# Net spin moment per atom outside the frozen 4f shells, formation energy and volume per atom for a set of crystals of four elements

For 6 crystals of four elements, the table gives net spin moment per atom outside the frozen 4f shells, formation energy and volume per atom. The values come from PBE calculations that I run in VASP.

| crystal | structure | net moment per atom, without frozen 4f (μB) | formation energy (eV/atom) | volume per atom (Å³) |
|---|---|---|---|---|
| Pr2Mn9Co3P7 | Pm | 0.20 | -0.68 | 13.0 |
| SmErMn3Co14 | R3m | 1.57 | -0.06 | 13.1 |
| Nd2Fe12As4P3 | P-6 | 0.12 | -0.47 | 13.3 |
| SmHoCo4P4 | P4/mmm | 0.00 | -1.03 | 14.0 |
| Ho2Y3AlFe5 | Cmcm | 0.09 | -0.10 | 19.8 |
| Tb2ErCoGe2 | Pnma | 0.00 | -0.72 | 22.2 |

- Crystals with a higher formation energy mostly have a larger net spin moment per atom outside the frozen 4f shells as well, though not without exception.
- Compare Ho2Y3AlFe5 with Pr2Mn9Co3P7. The formation energy is -0.10 eV/atom for Ho2Y3AlFe5 and -0.68 eV/atom for Pr2Mn9Co3P7. The net spin moment per atom outside the frozen 4f shells is 0.09 μB and 0.20 μB. So Ho2Y3AlFe5 has the higher formation energy and yet the smaller net spin moment per atom outside the frozen 4f shells.
- The crystals that contain phosphorus (3 of them) have a mean formation energy of -0.73 eV/atom, the others one of -0.29 eV/atom.